The table covers 17 crystals that contain indium. Its columns give the volume per atom and formation energy, as calculated with WC in SIESTA.

```json
[
  {"crystal": "ScGaIn2O6 (R3)", "volume per atom (Å³)": 11.851, "formation energy (eV/atom)": -2.18},
  {"crystal": "ScInGe2O7 (C2)", "volume per atom (Å³)": 12.865, "formation energy (eV/atom)": -2.17},
  {"crystal": "LiIn4F5 (R-3m)", "volume per atom (Å³)": 15.492, "formation energy (eV/atom)": -1.81},
  {"crystal": "Al5InN6 (Cm)", "volume per atom (Å³)": 11.335, "formation energy (eV/atom)": -1.38},
  {"crystal": "In2NiAuPd2 (P3m1)", "volume per atom (Å³)": 16.182, "formation energy (eV/atom)": -0.32},
  {"crystal": "ZnIn6SiN8 (Pm)", "volume per atom (Å³)": 14.695, "formation energy (eV/atom)": -0.28},
  {"crystal": "InAgS2 (I4/mcm)", "volume per atom (Å³)": 20.211, "formation energy (eV/atom)": -0.27},
  {"crystal": "AlIn7As8 (Pmm2)", "volume per atom (Å³)": 28.000, "formation energy (eV/atom)": -0.24},
  {"crystal": "GaIn3As4 (P-43m)", "volume per atom (Å³)": 27.296, "formation energy (eV/atom)": -0.23},
  {"crystal": "In4CuPd (I422)", "volume per atom (Å³)": 19.813, "formation energy (eV/atom)": -0.21},
  {"crystal": "InAu (NiAs type)", "volume per atom (Å³)": 22.221, "formation energy (eV/atom)": -0.14},
  {"crystal": "In4NiAu (P4/mmm)", "volume per atom (Å³)": 21.529, "formation energy (eV/atom)": -0.13},
  {"crystal": "Mg4In8SbAs3 (Cm)", "volume per atom (Å³)": 25.204, "formation energy (eV/atom)": -0.13},
  {"crystal": "InAu2 (P6_3/mmc)", "volume per atom (Å³)": 18.661, "formation energy (eV/atom)": -0.10},
  {"crystal": "In4Sb3As (P-4m2)", "volume per atom (Å³)": 33.344, "formation energy (eV/atom)": -0.09},
  {"crystal": "GaIn3Sb4 (Pmm2)", "volume per atom (Å³)": 33.637, "formation energy (eV/atom)": -0.08},
  {"crystal": "NaInSi (P4/nmm)", "volume per atom (Å³)": 24.561, "formation energy (eV/atom)": 0.04}
]
```

Crystals with a larger volume per atom mostly have a higher formation energy as well. Compare AlIn7As8 and InAu2. The volume per atom is 28.000 Å³ for AlIn7As8 and 18.661 Å³ for InAu2. The formation energy is −0.24 eV/atom for AlIn7As8 and −0.10 eV/atom for InAu2. So AlIn7As8 has the larger volume per atom but the lower formation energy. The comparison of GaIn3As4 with In4NiAu also runs against the tendency. The volume per atom of GaIn3As4 is 27.296 Å³, and that of In4NiAu is 21.529 Å³. The formation energy of GaIn3As4, however, is lower, at −0.23 eV/atom compared with −0.13 eV/atom. The volume per atom ranges from 11.335 Å³ for Al5InN6 to 33.637 Å³ for GaIn3Sb4. The mean volume per atom is 30.728 Å³ for the 3 crystals that contain antimony. It is 18.908 Å³ for the rest.